**Computed lattice parameter a, formation energy and minimum direct gap for crystals of space group R-3m that contain nitrogen**

The lattice parameter a, formation energy and minimum direct gap in this table came from SCAN calculations run in VASP, one for each of the 9 crystals of space group R-3m that contain nitrogen.

| crystal | a (Å) | formation energy (eV/atom) | minimum direct gap (eV) |
|---|---|---|---|
| YInN2 | 3.418 | -0.9840 | 2.30 |
| ScInN2 | 3.257 | -1.0395 | 2.97 |
| YAlN2 | 3.198 | -1.5174 | 2.51 |
| Sc3GaN4 | 3.147 | -1.6916 | 1.95 |
| GaInN2 | 3.139 | 0.0273 | 1.09 |
| InAlN2 | 3.070 | -0.5633 | 2.85 |
| ScAlN2 | 3.037 | -1.7877 | 3.01 |
| GaAlN2 | 2.918 | -0.8285 | 3.50 |
| GaAl3N4 | 2.883 | -1.1842 | 4.59 |

We saw minimum direct gap run against lattice parameter a in the main, so that a larger lattice parameter a usually went with a smaller minimum direct gap. One exception was ScInN2 against GaInN2. ScInN2 had the larger lattice parameter a (3.257 Å against 3.139 Å), yet its minimum direct gap was larger, 2.97 eV against 1.09 eV. Among the 5 crystals that contain aluminium, the average lattice parameter a was 3.021 Å, against 3.240 Å among all the others.